This section reports calculated band gap and effective electron mass for 10 crystals of four elements. All values were obtained with LDA as implemented in GPAW 26.7.0. Prior to these calculations, all structures were relaxed with PBE+D3(BJ).

| crystal | structure | band gap (eV) | electron mass (mₑ) |
|---|---|---|---|
| AlGa2B3N6 | Amm2 | 2.48 | 0.7 |
| SrZrBr2O2 | P4mm | 1.95 | 0.9 |
| In2BrClO2 | Pmm2 | 1.87 | 0.3 |
| AlGa3B2N6 | P-6m2 | 1.69 | 0.8 |
| ZrHfP2Cl2 | Pm | 1.64 | 0.9 |
| Sb2SeSI2 | Pmn2_1 | 1.32 | 0.3 |
| Al2Ga5InS8 | P3m1 | 1.14 | 0.6 |
| AlGa4In3S8 | P3m1 | 0.99 | 0.2 |
| SbAsS2I2 | P2_1/m | 0.83 | 0.3 |
| AlGa2InSe4 | P3m1 | 0.67 | 0.1 |

Dividing the table into the 4 crystals that contain indium and the remainder gives mean effective electron masses of 0.3 mₑ and 0.7 mₑ, respectively. There is a general tendency for the effective electron mass to be larger in crystals with a larger band gap. The tendency does not hold for AlGa2B3N6 and ZrHfP2Cl2: with 2.48 eV the band gap of AlGa2B3N6 is larger than the 1.64 eV of ZrHfP2Cl2, while the effective electron mass of AlGa2B3N6, 0.7 mₑ, is smaller than that of ZrHfP2Cl2, 0.9 mₑ. These results do not demonstrate that all of the crystals can be made, and some exist only as hypothetical structures.